The minimum direct gap, electron affinity and ionisation energy of 11 films with (010) faces were calculated with PBE in CP2K, and the results are collected in the following table. We start from structures that had already been relaxed with PBEsol.

| crystal | crystal structure | film | minimum direct gap (eV) | electron affinity (eV) | ionisation energy (eV) |
|---|---|---|---|---|---|
| MgZnCdO3(010) | Cm | 6.6 Å | 1.53 | 4.2 | 5.7 |
| NbGaO4(010) | Cmmm | 6.7 Å | 2.89 | 4.5 | 7.4 |
| GeSnTeSe(010) | Cm | 6.3 Å | 0.70 | 4.1 | 4.6 |
| Zn2SiO4(010) | Pbam | 4.7 Å | 1.77 | 3.4 | 5.2 |
| Ag2O3(010) | Fdd2 | 6.4 Å | 0.28 | 6.7 | 6.9 |
| Sc5Al5In10Sb4N16(010) | – | 8 Å, Sb at the surface | 0.94 | 4.4 | 5.3 |
| ScIn2Cu3O6(010) | C2/m | 4.9 Å | 0.78 | 3.8 | 4.5 |
| KHS(010) | P2_1/m | 12.2 Å | 3.13 | 1.7 | 4.9 |
| Hg2SeS(010) | Cm | 8.5 Å | 0.96 | 4.5 | 5.5 |
| Si3Sn(010) | Fmm2 | 14.4 Å, H-capped | 0.69 | 3.8 | 4.4 |
| Li2TaNbO6(010) | Amm2 | 13.1 Å | 3.40 | 4.4 | 7.8 |

Of all the crystals in the table, Li2TaNbO6(010) has the highest ionisation energy, 7.8 eV, and Si3Sn(010) the lowest, 4.4 eV. As a rule, though not without exceptions, a higher ionisation energy goes together with a larger electron affinity in this table.

A case that runs against it is KHS(010), whose ionisation energy of 4.9 eV exceeds the 4.4 eV of Si3Sn(010), while its electron affinity of 1.7 eV is smaller than the value for Si3Sn(010), 3.8 eV. The 6 crystals that contain oxygen have a mean ionisation energy of 6.2 eV, while the others average 4.9 eV.